Below are 12 films with (11-20) faces. For each one the table gives the ionisation energy, electron affinity and band gap, as calculated with PBEsol in VASP. The structures used here had been relaxed beforehand with a different method, PBE.

<table>
<tr><th>crystal</th><th>crystal structure</th><th>film</th><th>ionisation energy (eV)</th><th>electron affinity (eV)</th><th>band gap (eV)</th></tr>
<tr><td>Ba2ScTaS6(11-20)</td><td>R-3</td><td>14.1 Å</td><td>5.9</td><td>5.0</td><td>0.934</td></tr>
<tr><td>AlGa2SbAs2(11-20)</td><td>P3m1</td><td>10.4 Å</td><td>4.9</td><td>4.2</td><td>0.684</td></tr>
<tr><td>Ge3C(11-20)</td><td>R3m</td><td>3.7 Å</td><td>4.6</td><td>4.2</td><td>0.486</td></tr>
<tr><td>AlInSbAs(11-20)</td><td>R3m</td><td>4.4 Å</td><td>5.3</td><td>3.8</td><td>1.483</td></tr>
<tr><td>InSb(11-20)</td><td>wurtzite</td><td>4.7 Å</td><td>5.0</td><td>3.7</td><td>1.377</td></tr>
<tr><td>AlCuO2(11-20)</td><td>P6_3/mmc</td><td>7.2 Å</td><td>4.8</td><td>3.4</td><td>1.470</td></tr>
<tr><td>Li3As(11-20)</td><td>P6/mmm</td><td>6.8 Å</td><td>4.0</td><td>3.3</td><td>0.634</td></tr>
<tr><td>BaCd2TeC(11-20)</td><td>P3m1</td><td>8.8 Å</td><td>3.9</td><td>3.3</td><td>0.650</td></tr>
<tr><td>Pb2SeS(11-20)</td><td>R-3m</td><td>4.3 Å</td><td>4.9</td><td>3.2</td><td>1.637</td></tr>
<tr><td>SiGe(11-20)</td><td>R-3m</td><td>4.0 Å, H-capped</td><td>5.0</td><td>3.0</td><td>1.989</td></tr>
<tr><td>ScAlO3(11-20)</td><td>R3c</td><td>10.2 Å</td><td>6.7</td><td>2.9</td><td>3.855</td></tr>
<tr><td>KYS2(11-20)</td><td>R-3m</td><td>4.1 Å</td><td>5.4</td><td>2.4</td><td>2.999</td></tr>
</table>

For electron affinity, the extremes are Ba2ScTaS6(11-20) (5.0 eV), with the largest value, and KYS2(11-20) (2.4 eV), with the smallest value. In most cases, the crystals with a larger band gap show a smaller electron affinity. Exceptions exist. For AlInSbAs(11-20), the band gap is 1.483 eV and the electron affinity 3.8 eV, for Li3As(11-20) they are 0.634 eV and 3.3 eV, so the band gap of AlInSbAs(11-20) is larger while its electron affinity is larger.